With HSE06 in VASP 6.6.1, the band gaps were calculated for 6 crystals with the rock-salt structure. The table collects the results. These calculations start from structures that had already been relaxed with r2SCAN+rVV10. Mean atomic masses are derived from the formulas and do not come from the calculations.

```
crystal,mean atomic mass (u),band gap (eV)
NiO,37.3,2.999
InF,66.9,1.458
SnS,75.4,0.000
CsF,76.0,7.384
GeTe,100.1,0.465
TlF,111.7,2.877
```

No clear connection between band gap and mean atomic mass can be seen in these data. The largest band gap in the table belongs to CsF, at 7.384 eV, and the smallest to SnS, at 0.000 eV. Of the entries, 3 contain fluorine. Their mean band gap is 3.906 eV, while the remaining crystals average 1.155 eV.